Crystals of space group P4/mmm, with calculated mean nearest-neighbour distance and minimum direct gap

Calculations with rSCAN in VASP 6.6.1 gave the mean nearest-neighbour distance and minimum direct gap shown here. The table contains 15 crystals of space group P4/mmm. The column with the mean atomic mass comes from the formula alone.

```
crystal     mean nearest-neighbour distance (Å)  minimum direct gap (eV)  mean atomic mass (u)
Pb2SeS                                   3.0297                     0.52                   131
MgCdO2                                   2.2622                     2.75                    42
BaSrZr2O6                                2.2572                     3.84                    50
Ba2SrHf3O9                               2.2330                     4.47                    69
ZrHf2Pb3O9                               2.2247                     2.90                    81
Ba2ScNbO6                                2.1815                     0.93                    51
Ba2ScTaO6                                2.1696                     1.62                    60
Sr2ScNbO6                                2.1441                     1.16                    41
ZrTiPb2O6                                2.1406                     1.97                    65
HfTiPb2O6                                2.1374                     1.96                    74
Ba2GeSnO6                                2.1296                     1.08                    56
Ca2ScNbO6                                2.1156                     1.67                    31
Sr2NbAlO6                                2.0843                     1.30                    39
BaZrAl2O6                                1.9953                     2.53                    38
TaO2F                                    1.9549                     2.97                    58
```

- The largest minimum direct gap in the table belongs to Ba2SrHf3O9, at 4.47 eV. The smallest belongs to Pb2SeS, at 0.52 eV.
- In this table, the minimum direct gap does not follow the mean atomic mass in any clear way.
- A mean minimum direct gap of 3.11 eV holds for the 3 crystals that contain hafnium. The remaining crystals give a mean of 1.86 eV.
- BaSrZr2O6 and Ba2ScNbO6 have nearly the same mean atomic mass, at 50 u and 51 u. Their values of the minimum direct gap differ clearly, at 3.84 eV and 0.93 eV.
- Consider the series Ca2ScNbO6 1.67 eV, Sr2ScNbO6 1.16 eV, Ba2ScNbO6 0.93 eV. One element moves down its group, and the minimum direct gap falls at every step.